Each row gives the calculated mean nearest-neighbour distance and band gap for one of 17 sheets that contain oxygen. The calculations used LDA, run in GPAW 26.7.0.

| crystal | form | mean nearest-neighbour distance (Å) | band gap (eV) |
|---|---|---|---|
| GaBCO | single layer | 1.7584 | 1.40 |
| ScBCO | single layer | 1.8000 | 0.33 |
| MgSi2GeO6 | 2 layers | 1.8078 | 2.51 |
| NiO | single layer | 1.8465 | 0.00 |
| InBCO | single layer | 1.8610 | 0.72 |
| VO2 | single layer | 1.9094 | 0.00 |
| NbVO4 | single layer | 1.9297 | 0.00 |
| TiO2 | single layer | 1.9469 | 2.80 |
| CuSnO2 | 2 layers | 1.9818 | 0.00 |
| PtO2 | turned 180°, O over a deeper O | 2.0003 | 1.48 |
| WO2 | single layer | 2.0143 | 1.41 |
| NbO2 | single layer | 2.0416 | 0.00 |
| TaO2 | single layer | 2.0495 | 0.00 |
| HfO2 | 3 layers | 2.0773 | 4.61 |
| ZrO2 | single layer | 2.0819 | 4.56 |
| NbSeO | single layer | 2.2277 | 0.00 |
| CeZrS2O2 | single layer | 2.3296 | 0.94 |

No clear relation between band gap and mean nearest-neighbour distance is apparent in this table. Crystals that contain niobium, 3 in number, show a mean band gap of 0.00 eV, while the others show 1.48 eV.